### Table of density of states near the Fermi level and Fermi velocity for crystals that contain aluminium

For 13 crystals that contain aluminium, the density of states near the Fermi level and Fermi velocity were calculated with r2SCAN in VASP 6.6.1 and collected in the table below. The geometries used here came from an earlier relaxation with PBEsol. Unlike the other columns, the mean atomic mass was derived from the formula rather than calculated.

```
crystal  structure  mean atomic mass (u)  DOS within 0.2 eV of the Fermi level (states/eV per atom)  mean Fermi velocity (×10⁵ m/s)
AlNiCu2       R-3m                 53.19                                                      0.576                             4.6
Al2Ni         Immm                 37.55                                                      0.263                             7.6
LiAl2Rh    Heusler                 40.95                                                      0.352                             8.6
Al2Mo    CdI2 type                 49.97                                                      0.544                             4.4
Al2CoIr    Heusler                 76.28                                                      0.357                             3.5
Al3Rh        P-6m2                 45.96                                                      0.459                             5.4
AlIn          Cmmm                 70.90                                                      0.439                            15.4
TiAlRu2    Heusler                 69.25                                                      0.845                             3.5
Al2CoIr     P4/mmm                 76.28                                                      0.213                             6.3
Al2CuPt       P2/m                 78.15                                                      0.301                             7.9
Al2NiAg        R3m                 55.13                                                      0.416                             5.9
TaAl2Ni     I4/mmm                 73.40                                                      0.774                             2.8
TiAlNi2    Heusler                 48.06                                                      0.802                             3.1
```

The highest Fermi velocity was calculated for AlIn, at 15.4 ×10⁵ m/s, and the lowest Fermi velocity for TaAl2Ni, at 2.8 ×10⁵ m/s. A higher density of states near the Fermi level mostly went together with a lower Fermi velocity. Not every crystal followed this tendency. AlIn, with a density of states near the Fermi level of 0.439 states/eV per atom, had a higher density of states near the Fermi level than Al2CoIr (P4/mmm) (0.213 states/eV per atom), yet its Fermi velocity of 15.4 ×10⁵ m/s was higher than the 6.3 ×10⁵ m/s of Al2CoIr (P4/mmm). The tendency did not hold for Al3Rh and Al2CoIr (Heusler) either. Of the two, Al3Rh had the higher density of states near the Fermi level (0.459 states/eV per atom, against 0.357 states/eV per atom for Al2CoIr (Heusler)), and yet the Fermi velocity of Al3Rh, 5.4 ×10⁵ m/s, was higher than the 3.5 ×10⁵ m/s of Al2CoIr (Heusler).